## Point defects in crystals that contain gallium compared by maximum atomic spin moment and gap between filled and empty levels

Below are the maximum atomic spin moment and gap between filled and empty levels of 13 point defects in crystals that contain gallium. Each value comes from an r2SCAN+D4 calculation carried out in the unnamed code. Before these calculations, the structures were relaxed with r2SCAN, which is not the method used for the values themselves.

```
crystal      crystal structure                                                     defect  max. spin moment of an atom (μB)  gap between filled and empty levels (eV)
Ga2In4As3P3                 Cm  P-on-Ga antisite (next to 1 As and 3 P), cell of 36 atoms                               0.0                                     0.109
AlGa2N3                     Cm                  N vacancy (site 3 of 6), cell of 35 atoms                               0.1                                     0.000
Al2Ga4InP7                 R3m                  P vacancy (site 1 of 7), cell of 41 atoms                               0.1                                     0.000
Ga2CdSe4                   I-4                 Ga vacancy (site 1 of 2), cell of 34 atoms                               0.1                                     0.000
InGaZnO4                   R3m                                 Hg-doped, cell of 28 atoms                               0.2                                     0.000
Ga4Sb2AsP                   Pm                           P interstitial, cell of 33 atoms                               0.2                                     0.349
GaAlAs2                  I-42d                        Ga-on-As antisite, cell of 40 atoms                               0.3                                     0.057
Ga2Ag2Te3S                  C2                                  P-doped, cell of 32 atoms                               0.3                                     0.080
Al2Ga3InN6                  Cm                                  C-doped, cell of 36 atoms                               0.3                                     0.177
GaAl3N4                     Pm                                 Cd-doped, cell of 32 atoms                               0.4                                     0.210
GaN                zinc blende                               Ga vacancy, cell of 31 atoms                               0.5                                     0.638
AlGa3O6                     R3                 Ga vacancy (site 2 of 3), cell of 39 atoms                               0.6                                     0.317
Al2GaInO6                   R3                               In vacancy, cell of 39 atoms                               0.6                                     0.394
```

On the whole, the gap between filled and empty levels is larger where the maximum atomic spin moment is larger, although the rule is not strict. Hg-doped InGaZnO4 and the P-on-Ga antisite in Ga2In4As3P3 provide a counterexample. The maximum atomic spin moment of Hg-doped InGaZnO4 is larger (0.2 μB against 0.0 μB), but the gap between filled and empty levels of Hg-doped InGaZnO4 is smaller (0.000 eV against 0.109 eV).